The 13 crystals of two elements in the table come with their net spin moment per atom and degree of spin polarisation near the Fermi level. These are PW91 results from FLEUR. Structure relaxation was done separately, with PBE.

| crystal | structure | net moment per atom (μB) | degree of spin polarisation (%) |
|---|---|---|---|
| Fe5Ni | Cmmm | 2.3 | 52.9 |
| Co3W | P6_3/mmc | 0.2 | 13.8 |
| Co3Ir | Cmc2_1 | 1.3 | 17.2 |
| Co3Cu2 | P-3m1 | 1.0 | 81.9 |
| VO2 | P4_2/mnm | 0.3 | 97.2 |
| Mn2Sb | P4/nmm | 1.8 | 43.8 |
| FeNi | P4mm | 1.6 | 43.2 |
| Fe3Pd | P-6m2 | 2.1 | 73.0 |
| MnPt3 | Cu3Au type | 1.1 | 21.7 |
| Fe3Co5 | Pmm2 | 2.0 | 59.2 |
| Fe5Mo3 | Im-3m | 1.2 | 40.9 |
| FeCo3 | P4/mmm | 1.9 | 66.9 |
| FeCo3 | Cu3Au type | 1.8 | 65.3 |

The largest net spin moment per atom in the table belongs to Fe5Ni, at 2.3 μB. The smallest belongs to Co3W, at 0.2 μB. Sorting by degree of spin polarisation near the Fermi level does not bring any clear order into the net spin moment per atom.